## Point defects in crystals that contain rubidium and their maximum atomic spin moment and gap between filled and empty levels

The table below lists the maximum atomic spin moment and gap between filled and empty levels of 6 point defects in crystals that contain rubidium, all calculated at the r2SCAN level with VASP. The calculations start from structures that had been relaxed with PBEsol.

```
crystal    crystal structure                                                               defect  max. spin moment of an atom (μB)  gap between filled and empty levels (eV)
RbKNb2O6                Amm2                                                              8.33% N                              0.53                                       1.3
RbMgH3      cubic perovskite                                          H vacancy, cell of 39 atoms                              0.04                                       0.5
RbKIBr                P4/mmm                                         Br vacancy, cell of 31 atoms                              0.01                                       0.3
RbMg2AsSe              I-4m2  As vacancy, −1% biaxial strain in the (001) plane, cell of 24 atoms                              0.05                                       0.1
RbKTiCl6               F-43m                                    Rb interstitial, cell of 37 atoms                              0.26                                       0.0
Rb2Hf2O5              P4/mmm                                         Hf vacancy, cell of 35 atoms                              0.50                                       0.0
```

Knowing the maximum atomic spin moment of a crystal in this set would tell one little about its gap between filled and empty levels.